Table: maximum atomic spin moment and gap between filled and empty levels for point defects in crystals that contain sulfur

All values below come from PBE0 calculations in VASP and give the maximum atomic spin moment and gap between filled and empty levels of 9 point defects in crystals that contain sulfur. A prior relaxation with PBE supplies the structures used here.

| crystal | crystal structure | defect | max. spin moment of an atom (μB) | gap between filled and empty levels (eV) |
|---|---|---|---|---|
| BaS | rock salt | Li interstitial, cell of 33 atoms | 0.01 | 0.1 |
| ZrSn3S8 | R-3m | Cl-doped, cell of 48 atoms | 0.05 | 0.6 |
| GeSnTeS | R3m | Al-doped, cell of 28 atoms | 0.12 | 1.1 |
| CsSb2S4 | P-1 | Sb vacancy (site 2 of 2), cell of 27 atoms | 0.18 | 1.5 |
| K2S | antifluorite | As-doped, cell of 24 atoms | 0.34 | 2.0 |
| KYS2 | R-3m | 12.5% As | 0.34 | 0.0 |
| AlInS3 | R-3 | In vacancy, cell of 29 atoms | 0.41 | 0.0 |
| SrLiSbS3 | P2_1/c | Ni-doped, cell of 24 atoms | 0.93 | 2.3 |
| MnZnS2 | Cm | Zn interstitial, cell of 33 atoms | 4.41 | 0.8 |

The table shows no consistent connection between gap between filled and empty levels and maximum atomic spin moment. The largest maximum atomic spin moment belongs to the Zn interstitial in MnZnS2 (4.41 μB), the smallest to the Li interstitial in BaS (0.01 μB).